The 16 films that contain tellurium in the following table were each treated with PBE in GPAW, and the table shows the calculated ionisation energy, electron affinity and band gap. Each crystal structure was first relaxed with PBEsol, and the calculations were then performed on the relaxed structures.

```json
[
  {"crystal": "Bi3SbTe3Se3(010)", "crystal structure": "Cm", "film": "4.2 Å", "ionisation energy (eV)": 4.54, "electron affinity (eV)": 3.203, "band gap (eV)": 1.33},
  {"crystal": "LiSbTe2(11-20)", "crystal structure": "P-3m1", "film": "8.5 Å", "ionisation energy (eV)": 4.67, "electron affinity (eV)": 4.064, "band gap (eV)": 0.60},
  {"crystal": "Bi3SbTe3S3(010)", "crystal structure": "Cm", "film": "6.3 Å", "ionisation energy (eV)": 4.77, "electron affinity (eV)": 3.893, "band gap (eV)": 0.87},
  {"crystal": "Ge2TeS(11-20)", "crystal structure": "R3m", "film": "8.0 Å", "ionisation energy (eV)": 4.79, "electron affinity (eV)": 4.013, "band gap (eV)": 0.78},
  {"crystal": "HgTe(110)", "crystal structure": "zinc blende", "film": "13.8 Å", "ionisation energy (eV)": 4.81, "electron affinity (eV)": 4.442, "band gap (eV)": 0.36},
  {"crystal": "Ru2Te3Se(010)", "crystal structure": "–", "film": "13 Å, Se at the surface", "ionisation energy (eV)": 4.83, "electron affinity (eV)": 4.577, "band gap (eV)": 0.25},
  {"crystal": "AlCuTe2(110)", "crystal structure": "I-42d", "film": "6.4 Å", "ionisation energy (eV)": 4.88, "electron affinity (eV)": 4.667, "band gap (eV)": 0.22},
  {"crystal": "Hg3Te2Se(11-20)", "crystal structure": "P3m1", "film": "4.5 Å", "ionisation energy (eV)": 4.95, "electron affinity (eV)": 3.530, "band gap (eV)": 1.42},
  {"crystal": "Zn3Te2O(10-10)", "crystal structure": "–", "film": "11 Å, O at the surface", "ionisation energy (eV)": 5.00, "electron affinity (eV)": 4.327, "band gap (eV)": 0.67},
  {"crystal": "LiScTe2(11-20)", "crystal structure": "R3m", "film": "6.9 Å", "ionisation energy (eV)": 5.10, "electron affinity (eV)": 4.067, "band gap (eV)": 1.04},
  {"crystal": "ZnTe(110)", "crystal structure": "zinc blende", "film": "10.7 Å", "ionisation energy (eV)": 5.11, "electron affinity (eV)": 3.267, "band gap (eV)": 1.84},
  {"crystal": "Zn2HgTe2Se(100)", "crystal structure": "Imm2", "film": "4.3 Å", "ionisation energy (eV)": 5.22, "electron affinity (eV)": 3.501, "band gap (eV)": 1.72},
  {"crystal": "Zn3Te2Se(10-10)", "crystal structure": "–", "film": "11 Å, Se at the surface", "ionisation energy (eV)": 5.38, "electron affinity (eV)": 3.786, "band gap (eV)": 1.59},
  {"crystal": "Zn2TeS(11-20)", "crystal structure": "P3m1", "film": "8.1 Å", "ionisation energy (eV)": 5.46, "electron affinity (eV)": 3.369, "band gap (eV)": 2.09},
  {"crystal": "Mg2Zn2Te3S(010)", "crystal structure": "Cm", "film": "10.6 Å", "ionisation energy (eV)": 5.50, "electron affinity (eV)": 3.388, "band gap (eV)": 2.11},
  {"crystal": "TeO2(001)", "crystal structure": "P4_12_12", "film": "7.4 Å", "ionisation energy (eV)": 5.73, "electron affinity (eV)": 2.395, "band gap (eV)": 3.34}
]
```

Of the crystals in the table, TeO2(001) has the largest band gap (3.34 eV) and AlCuTe2(110) the smallest band gap (0.22 eV). As the band gap becomes larger, the electron affinity mostly becomes smaller, with some exceptions. Compare Zn2HgTe2Se(100) with Bi3SbTe3Se3(010): Zn2HgTe2Se(100) has the larger band gap (1.72 eV against 1.33 eV) but the larger electron affinity (3.501 eV against 3.203 eV).